# Overview of minimum optical phonon frequency and elastic constant C12 in crystals of space group R3c

For 15 crystals of space group R3c, the minimum optical phonon frequency and elastic constant C12 were calculated with MACE-MPA-0 in MACE. The results are given below.

| crystal | min. optical phonon at Γ (cm⁻¹) | C12 (GPa) |
|---|---|---|
| LiBiO3 | 114 | 41 |
| NaNbO3 | 100 | 66 |
| CuGeSe3 | 57 | 57 |
| ScInC3N6 | 71 | 44 |
| GaInO3 | 127 | 144 |
| CrInO3 | 139 | 159 |
| AlFeO3 | 180 | 156 |
| MgSiO3 | 260 | 152 |
| AlInS3 | 80 | 69 |
| AlInSe3 | 54 | 56 |
| YGaO3 | 150 | 140 |
| DyGaO3 | 117 | 141 |
| CrGaO3 | 168 | 171 |
| AlInO3 | 140 | 148 |
| ZnSiTe3 | 30 | 56 |

Crystals with a higher elastic constant C12 tend to have a higher minimum optical phonon frequency as well, though not without exception. Compare CuGeSe3 and LiBiO3: the elastic constant C12 is 57 GPa for CuGeSe3 and 41 GPa for LiBiO3, so CuGeSe3 has the higher elastic constant C12. Its minimum optical phonon frequency is nevertheless lower, at 57 cm⁻¹ against 114 cm⁻¹.

A mean elastic constant C12 of 132 GPa is found for the 10 crystals that contain oxygen. The other crystals average 56 GPa. For AlInO3 148 GPa, AlInS3 69 GPa, AlInSe3 56 GPa, where only one element changes down a group, each step gives a smaller value of elastic constant C12. Of the crystals in the table, CrGaO3 has the highest elastic constant C12, at 171 GPa, and LiBiO3 has the lowest elastic constant C12, at 41 GPa.